For 15 crystals of space group P-4m2, effective electron mass and minimum direct gap were calculated with r2SCAN, using GPAW 26.7.0. Mean atomic masses come from the formulas, not from the calculations.

| crystal | electron mass (mₑ) | minimum direct gap (eV) | mean atomic mass (u) |
|---|---|---|---|
| AlB3N4 | 0.462 | 4.06 | 14 |
| AlBN2 | 0.418 | 3.65 | 16 |
| ScAlN2 | 0.619 | 3.38 | 25 |
| RbCaScN2 | 0.440 | 1.48 | 40 |
| RbScZnN2 | 0.304 | 2.28 | 45 |
| ZnCdO2 | 0.082 | 0.34 | 52 |
| NaHfCuN2 | 0.304 | 1.12 | 59 |
| ZrHf3O8 | 1.057 | 4.97 | 63 |
| AlInSbP | 0.101 | 0.57 | 74 |
| Sc3AgAs2Te2 | 1.090 | 1.28 | 81 |
| ZnPbS2 | 0.356 | 1.92 | 84 |
| Al2BiAs | 0.077 | 0.58 | 84 |
| CdPbS2 | 0.376 | 1.65 | 96 |
| AlGaIn2Sb4 | 0.038 | 0.50 | 102 |
| Pb2SeS | 0.439 | 1.09 | 131 |

Of all crystals here, Sc3AgAs2Te2 has the largest effective electron mass and AlGaIn2Sb4 the smallest. Crystals with a larger minimum direct gap mostly have a larger effective electron mass as well.

Compare AlBN2 and Sc3AgAs2Te2: the minimum direct gap is larger for AlBN2 (3.65 eV, against 1.28 eV), but the effective electron mass is smaller (0.418 mₑ, against 1.090 mₑ). RbScZnN2 and Pb2SeS likewise go against the tendency. The minimum direct gap of RbScZnN2 is larger (2.28 eV against 1.09 eV), and still its effective electron mass is smaller (0.304 mₑ against 0.439 mₑ). 4 crystals here contain scandium. Their effective electron mass averages 0.613 mₑ, against 0.337 mₑ for the others.